Volume per atom and maximum atomic spin moment of crystals that contain silicon

We report here the volume per atom and maximum atomic spin moment of 8 crystals that contain silicon, each calculated with PBE in VASP 6.6.1. PBE usually gives volumes slightly larger than measured, and therefore densities slightly too low.

```
crystal	volume per atom (Å³)	max. spin moment of an atom (μB)
Mn2Pd3Si2 (Pbam)	14.8	3.7
La2MnSi2 (Pbam)	23.5	3.6
ScCrSi (Amm2)	16.3	2.6
NaFe3Si2 (Imma)	14.1	2.0
MnCr4Si3 (I4/mcm)	12.2	1.9
Zr3Ni2Si3 (Cmcm)	15.7	0.0
Sr2NiSiGe2 (Fddd)	23.4	0.0
Co6SiBi4 (P6_3/mmc)	17.5	0.0
```

Of all entries, La2MnSi2 has the largest volume per atom (23.5 Å³) and MnCr4Si3 the smallest (12.2 Å³). No clear relation between maximum atomic spin moment and volume per atom is apparent in this table.